# Table of transverse speed of sound and Poisson's ratio, crystals that contain nitrogen

We calculated transverse speed of sound and Poisson's ratio for 8 crystals that contain nitrogen. The runs used PET-OMat-S in UPET 0.3.1. Results are in the table.

| crystal | transverse speed of sound (km/s) | Poisson's ratio |
|---|---|---|
| Li5MoP2N (P4/mmm) | 4.36 | 0.213 |
| Hf3V2CN4 (R3m) | 3.56 | 0.255 |
| AlB5P2N4 (Cm) | 5.06 | 0.255 |
| ZrHf3N4 (R-3m) | 3.34 | 0.270 |
| Ti5SnN6 (C2/m) | 4.21 | 0.303 |
| Ta6CN2 (P-31c) | 2.88 | 0.306 |
| HfTiPb2N4 (Cm) | 2.01 | 0.306 |
| HfNb2WN2 (P4mm) | 2.40 | 0.364 |

- HfNb2WN2 has the highest Poisson's ratio in the table, at 0.364. Li5MoP2N has the lowest, at 0.213.
- In most cases, a higher Poisson's ratio goes with a lower transverse speed of sound.
- AlB5P2N4 and Li5MoP2N go against this. AlB5P2N4 has the higher Poisson's ratio (0.255 against 0.213), yet its transverse speed of sound is higher: 5.06 km/s against 4.36 km/s.
- With 0.303 and 0.306, Ti5SnN6 and HfTiPb2N4 match in Poisson's ratio. In transverse speed of sound they differ, at 4.21 km/s and 2.01 km/s.